This table shows the gap between filled and empty levels and distance to the site's neighbours of 8 sodium-doped crystals that contain oxygen. None of the values is measured: all were calculated in the unnamed plane-wave code with r2SCAN.

```
crystal   crystal structure                      defect  gap between filled and empty levels (eV)  mean distance to neighbours (Å)
KNbO3                  Amm2  Na-doped, cell of 30 atoms                                      2.51                            2.838
K2NbSbO6               Pmm2  Na-doped, cell of 40 atoms                                      1.44                            2.789
HfO2                 P2_1/c  Na-doped, cell of 24 atoms                                      0.66                            2.314
KPd2O3                 R-3m  Na-doped, cell of 48 atoms                                      0.49                            2.635
MgAl2O4                Cmcm  Na-doped, cell of 42 atoms                                      0.00                            2.232
SrTiO3               I4/mcm  Na-doped, cell of 40 atoms                                      0.00                            2.142
Mg2ZnO3               P-3m1  Na-doped, cell of 24 atoms                                      0.00                            2.226
MgGeO3                  R-3  Na-doped, cell of 40 atoms                                      0.00                            2.226
```

There is a tendency in the table for the distance to the site's neighbours to be larger where the gap between filled and empty levels is larger. The tendency is not without exceptions. Compare Na-doped HfO2 with Na-doped KPd2O3: the gap between filled and empty levels of Na-doped HfO2, 0.66 eV, is larger than the 0.49 eV of Na-doped KPd2O3, and yet the distance to the site's neighbours of Na-doped HfO2, 2.314 Å, is smaller than that of Na-doped KPd2O3, 2.635 Å. The 3 crystals that contain potassium have a mean gap between filled and empty levels of 1.48 eV, while the others average 0.13 eV.